For 13 crystals with the hcp structure I ran PBEsol calculations in Quantum ESPRESSO. The table shows the resulting c-axis Drude plasma energy, lattice parameter a, entropy at 298 K and heat capacity at 300 K.

```
crystal  c-axis Drude plasma energy (eV)  a (Å)  entropy at 298 K (J/(K·mol of atoms))  isobaric heat capacity at 300 K (J/(K·mol of atoms))
Li                                  6.53  3.034                                     27                                                 23.52
Ru                                  9.60  2.691                                     27                                                 23.77
Mg                                  8.12  3.167                                     32                                                 24.49
Ti                                  4.04  2.902                                     32                                                 24.31
Os                                  9.49  2.728                                     32                                                 24.21
Tc                                  9.33  2.723                                     32                                                 24.64
Sc                                  5.10  3.277                                     34                                                 25.09
Re                                  8.83  2.750                                     36                                                 24.80
Ir                                 10.74  2.719                                     37                                                 25.14
Zr                                  4.50  3.181                                     41                                                 25.00
Ag                                  9.06  2.863                                     42                                                 25.37
Y                                   5.28  3.599                                     44                                                 25.73
Hf                                  4.42  3.162                                     45                                                 25.18
```

Of all the entries, Ir comes out with the highest c-axis Drude plasma energy (10.74 eV), while the lowest c-axis Drude plasma energy belongs to Ti (4.04 eV). I see a tendency for a higher c-axis Drude plasma energy to come with a smaller lattice parameter a, with a few entries that don't follow it. One case that doesn't fit is Y compared with Ti. The c-axis Drude plasma energy of Y is 5.28 eV and that of Ti is 4.04 eV, but the lattice parameter a of Y (3.599 Å) is larger than the 2.902 Å of Ti.